**A survey of formation energy and longitudinal speed of sound in crystals that contain germanium**

For 17 crystals that contain germanium, the formation energy and longitudinal speed of sound were calculated with PET-OMAD-S, using UPET. The results are collected in the table that follows.

```
crystal        structure  formation energy (eV/atom)  longitudinal speed of sound (km/s)
Si4GeSnC4             Cm                       0.162                               8.173
Si8Ge2SnC             C2                       0.150                               6.579
W2Ge3             I4/mmm                       0.133                               4.858
SiGe9Sn2              Cm                       0.039                               4.444
Si9Ge                R3m                       0.003                               7.539
LiBe2Ge2          P4/nmm                      -0.028                               5.556
GaCu6Ge             Pmm2                      -0.084                               4.617
NaLiGe2               C2                      -0.085                               3.668
Ge3SnTe4            C2/m                      -0.141                               3.640
Ge3N4             P6_3/m                      -0.199                               7.409
Mg5Ge3H           I4/mcm                      -0.218                               5.143
SiGeSn2N4         Pmc2_1                      -0.313                               6.102
K4Na4SiGe3As8         C2                      -0.329                               3.165
Zr2WMoSi4Ge4        Pmm2                      -0.345                               5.908
Ti2SiGe             C2/m                      -0.584                               5.663
Ti4Si3Ge            P2/m                      -0.597                               6.098
Ti10SiGe5           Amm2                      -0.779                               6.228
```

In this table, the formation energy and the longitudinal speed of sound show no clear relation to each other. Of all the entries, Si4GeSnC4 shows the highest longitudinal speed of sound and K4Na4SiGe3As8 the lowest: 8.173 km/s against 3.165 km/s.